# Results for crystals that contain bismuth: elastic constant C11, elastic constant C33 and Young's modulus

Each row gives the calculated elastic constant C11, elastic constant C33 and Young's modulus for one of 16 crystals that contain bismuth. The calculations used PET-OMAD-S, run in UPET 0.3.1.

```
crystal             C11 (GPa)  C33 (GPa)  Young's modulus (GPa)
RhBi (NiAs type)          164      209.1                    116
Li2MgBi (P4/mmm)           75       55.2                     65
Lu2Pt2BiSb (R3m)          165      165.2                    126
Ga8Bi2SbP5 (R3m)           99      118.1                     72
Pb2Bi (P6_3/mmc)           56       85.6                     12
Ga3In2AuBi6 (P3m1)         54       61.1                     28
GaAuBi2 (P4/mmm)           78       75.4                     24
ZnInBiTe (R3m)             62       74.8                     44
AlGaBiAs (P3m1)            78       99.4                     59
GaIn5Bi6 (P-4m2)           61       44.6                     36
CsMgBi (P4/nmm)            37       22.9                     26
K4CdBi2 (R-3m)             20       23.8                     13
Li2NbBiO6 (R3)            183      212.5                    174
CaSnBi2 (P4/mmm)           61       55.0                     38
Li7BiO6 (R3)              155      149.3                    139
CdRuBiP (R3m)              95       84.6                     36
```

Of all entries, Li2NbBiO6 has the highest Young's modulus, at 174 GPa. Pb2Bi has the lowest, at 12 GPa. Crystals with a higher elastic constant C11 tend to have a higher Young's modulus as well. GaAuBi2 and CaSnBi2 depart from this. GaAuBi2 has the higher elastic constant C11 (78 GPa against 61 GPa), yet its Young's modulus is lower (24 GPa against 38 GPa).